Minimum optical phonon frequency and elastic constant C33 across crystals of space group P4/mmm

We calculate the minimum optical phonon frequency and elastic constant C33 of 15 crystals of space group P4/mmm with MACE-MPA-0, running MACE, and collect the results in this table.

| crystal | min. optical phonon at Γ (cm⁻¹) | C33 (GPa) |
|---|---|---|
| Re2MoO9 | -129.91 | 546.3 |
| Ta5CoMo4 | 36.46 | 424.5 |
| Al2Ir | 161.75 | 389.0 |
| SrNbAl2O6 | -306.85 | 336.4 |
| Ba2CaSn3O9 | -126.27 | 260.2 |
| LiMg6InO8 | 139.40 | 236.1 |
| CuIr | 143.59 | 219.1 |
| SrMgO2 | -226.06 | 209.6 |
| V2CoAu | 98.28 | 203.3 |
| Mg2ZnGeO4 | -330.11 | 173.0 |
| La2Al8Ru | 92.44 | 146.4 |
| GaNi3Hg2 | 57.33 | 144.5 |
| Ti2ZnNi | 72.13 | 143.4 |
| CuPbO2 | -116.71 | 127.7 |
| In2ICl | -60.56 | 35.2 |

Knowing the elastic constant C33 of a crystal here tells little about its minimum optical phonon frequency. Averaged over the 7 crystals that contain oxygen, the minimum optical phonon frequency comes to -156.64 cm⁻¹. The other crystals give a mean of 75.18 cm⁻¹.

The phonon table lists imaginary frequencies as negative numbers. Any such entry means the structure is unstable in the form given. Whether all of these crystals can be made lies outside what these calculations show. Some are known only on paper.